**Results for crystals of space group Pnma, density and volume per atom**

For 12 crystals of space group Pnma, the density and volume per atom were computed with SevenNet-0+D3(BJ) in SevenNet 0.13.0. The table shows them. The mean atomic mass in the table is not a calculated result. It follows from the formula.

```
crystal  density (g/cm³)  mean atomic mass (u)  volume per atom (Å³)
BiSI                 6.8                 122.6                  29.9
CsPbBr3              5.1                 116.0                  37.6
Bi2S3                7.2                 102.8                  23.8
Sb2Se3               6.1                  96.1                  26.1
SbSBr                5.1                  77.9                  25.6
Sr2Si                3.5                  67.8                  32.0
BaO2                 5.5                  56.4                  17.1
TaAsO5               5.0                  48.0                  16.1
ZrO2                 3.1                  41.1                  21.9
K2SnO3               3.8                  40.8                  17.7
CaF2                 3.5                  26.0                  12.5
CS2                  1.5                  25.4                  28.6
```

Crystals with a higher mean atomic mass mostly have a higher density as well, though not without exceptions. Compare CsPbBr3 with Sb2Se3: mean atomic mass 116.0 u against 96.1 u, density 5.1 g/cm³ against 6.1 g/cm³. The mean atomic mass of CsPbBr3 is higher, and still its density is lower.

The volume per atom is 37.6 Å³ for CsPbBr3 and 26.1 Å³ for Sb2Se3. That difference explains why CsPbBr3 is the less dense crystal despite its heavier atoms, since density is mean atomic mass divided by volume per atom. The density ranges from 1.5 g/cm³ for CS2 to 7.2 g/cm³ for Bi2S3.